### A table of change in volume per atom and distance to the site's neighbours for point defects in crystals that contain indium

Below are the change in volume per atom and distance to the site's neighbours of 12 point defects in crystals that contain indium. All values were calculated with MACE-MPA-0 in MACE.

| crystal | crystal structure | defect | change in volume (%) | mean distance to neighbours (Å) |
|---|---|---|---|---|
| ScInSi2O7 | C2 | N-doped, cell of 33 atoms | 0.0 | 1.6316 |
| GaInCu2O4 | P-3m1 | Si-doped, cell of 32 atoms | -4.8 | 1.8426 |
| In2Si2O7 | C2/m | 25% Nb | 6.1 | 1.8824 |
| InAlN2 | Pna2_1 | 6.25% O | 0.6 | 1.9279 |
| Al3InO6 | R3 | 16.7% N | 2.3 | 1.9945 |
| InNi2SbO6 | R3 | Ti-doped, cell of 40 atoms | -0.9 | 2.0431 |
| YAlIn2N4 | Pm | Zn-doped, cell of 32 atoms | -2.0 | 2.1499 |
| Sc2InN3 | Immm | S-doped, cell of 30 atoms | 3.5 | 2.4815 |
| InCuSe2 | I-42d | Rh-doped, cell of 32 atoms | 0.4 | 2.4870 |
| AlIn4As3P2 | R3m | Sn-doped, cell of 30 atoms | 0.2 | 2.6628 |
| Ca3InO | Pm-3m | 8.33% Na | -0.1 | 2.7064 |
| In3SbP2 | P3m1 | Te-doped, +2% biaxial strain in the (0001) plane, cell of 24 atoms | 0.4 | 2.9096 |

The change in volume per atom does not follow the distance to the site's neighbours in any clear way for these crystals. Te-doped In3SbP2 has the largest distance to the site's neighbours in the table, 2.9096 Å, and N-doped ScInSi2O7 has the smallest, 1.6316 Å.